Listed here are 12 films with (001) faces with their minimum direct gap, electron affinity and ionisation energy, calculated at the HSE06 level using VASP. Before these calculations, I relaxed the crystal structures with PBE.

```json
[
  {"crystal": "SnO2(001)", "crystal structure": "–", "film": "8 Å, Sn at the surface", "minimum direct gap (eV)": 1.995, "electron affinity (eV)": 5.71, "ionisation energy (eV)": 7.682},
  {"crystal": "GeSnO4(001)", "crystal structure": "P2/c", "film": "10.1 Å", "minimum direct gap (eV)": 2.231, "electron affinity (eV)": 6.38, "ionisation energy (eV)": 8.613},
  {"crystal": "TiO2(001)", "crystal structure": "I4_1/amd", "film": "12.1 Å", "minimum direct gap (eV)": 3.145, "electron affinity (eV)": 4.36, "ionisation energy (eV)": 7.149},
  {"crystal": "Mg2ZnO3(001)", "crystal structure": "Immm", "film": "4.5 Å", "minimum direct gap (eV)": 1.737, "electron affinity (eV)": 3.14, "ionisation energy (eV)": 4.876},
  {"crystal": "OsS2(001)", "crystal structure": "Pa-3", "film": "11.3 Å", "minimum direct gap (eV)": 1.156, "electron affinity (eV)": 4.38, "ionisation energy (eV)": 5.537},
  {"crystal": "CsCl(001)", "crystal structure": "rock salt", "film": "3.5 Å", "minimum direct gap (eV)": 5.451, "electron affinity (eV)": 1.11, "ionisation energy (eV)": 6.562},
  {"crystal": "HfO2(001)", "crystal structure": "I4_1/amd", "film": "5.3 Å", "minimum direct gap (eV)": 5.246, "electron affinity (eV)": 1.78, "ionisation energy (eV)": 6.890},
  {"crystal": "PbTe(001)", "crystal structure": "rock salt", "film": "16.4 Å", "minimum direct gap (eV)": 1.307, "electron affinity (eV)": 3.66, "ionisation energy (eV)": 4.971},
  {"crystal": "BiF3(001)", "crystal structure": "Pnma", "film": "7.6 Å", "minimum direct gap (eV)": 5.744, "electron affinity (eV)": 3.00, "ionisation energy (eV)": 8.735},
  {"crystal": "MgO(001)", "crystal structure": "rock salt", "film": "12.7 Å", "minimum direct gap (eV)": 4.955, "electron affinity (eV)": 1.43, "ionisation energy (eV)": 6.383},
  {"crystal": "TlI(001)", "crystal structure": "rock salt", "film": "14.2 Å", "minimum direct gap (eV)": 3.234, "electron affinity (eV)": 2.63, "ionisation energy (eV)": 5.862},
  {"crystal": "SnSe(001)", "crystal structure": "rock salt", "film": "6.0 Å", "minimum direct gap (eV)": 1.145, "electron affinity (eV)": 3.30, "ionisation energy (eV)": 4.442}
]
```

As a tendency, the minimum direct gap and the ionisation energy rise together: the crystals whose minimum direct gap is larger are mostly those whose ionisation energy is higher. CsCl(001) does not fit this tendency: its minimum direct gap is larger than that of GeSnO4(001) (5.451 eV against 2.231 eV), yet its ionisation energy is lower (6.562 eV against 8.613 eV).